Listed here are 13 crystals of four elements with their Young's modulus, minimum optical phonon frequency, bulk modulus and maximum zone-centre phonon frequency without LO shift. I obtained every value from PET-OMat-S calculations run in UPET.

<table>
<tr><th>crystal</th><th>Young's modulus (GPa)</th><th>min. optical phonon at Γ (cm⁻¹)</th><th>bulk modulus (GPa)</th><th>max. phonon at Γ, no LO shift (cm⁻¹)</th></tr>
<tr><td>Ti6CrAlC4 (P-6m2)</td><td>263</td><td>63</td><td>181</td><td>672.70</td></tr>
<tr><td>HfTiCo4Si4 (Cmmm)</td><td>227</td><td>87</td><td>180</td><td>516.56</td></tr>
<tr><td>MnNi2Pd2Pt3 (Cmmm)</td><td>177</td><td>59</td><td>160</td><td>224.49</td></tr>
<tr><td>ZnRhIrGe (F-43m)</td><td>127</td><td>137</td><td>192</td><td>201.44</td></tr>
<tr><td>CeCo2GeSn (I4mm)</td><td>103</td><td>93</td><td>95</td><td>279.92</td></tr>
<tr><td>Li2FeCoAs2 (P-4m2)</td><td>92</td><td>142</td><td>64</td><td>339.14</td></tr>
<tr><td>KGdIr2S6 (P4/mmm)</td><td>80</td><td>−66</td><td>97</td><td>509.24</td></tr>
<tr><td>In2NiCu4Ag (Pm)</td><td>80</td><td>54</td><td>110</td><td>205.13</td></tr>
<tr><td>La2CoCuSb4 (P-4m2)</td><td>69</td><td>33</td><td>65</td><td>184.78</td></tr>
<tr><td>MgZnCd2S4 (P3m1)</td><td>53</td><td>38</td><td>56</td><td>354.65</td></tr>
<tr><td>BaSrCd4Sb4 (P2/m)</td><td>40</td><td>41</td><td>36</td><td>128.47</td></tr>
<tr><td>LiAl2AgTe4 (I-4)</td><td>38</td><td>39</td><td>34</td><td>318.94</td></tr>
<tr><td>BaTiAg2S4 (I222)</td><td>38</td><td>36</td><td>36</td><td>398.56</td></tr>
</table>

Where the minimum optical phonon frequency is higher, the Young's modulus tends to be higher too. Li2FeCoAs2 goes against this. Its minimum optical phonon frequency is higher than that of Ti6CrAlC4 (142 cm⁻¹ against 63 cm⁻¹), yet its Young's modulus is lower (92 GPa against 263 GPa). Averaged over the 3 crystals that contain sulfur, the minimum optical phonon frequency is 3 cm⁻¹. For the rest it is 75 cm⁻¹.

Where the table gives a negative phonon frequency, the frequency is imaginary. In that case I regard the structure as unstable in this form.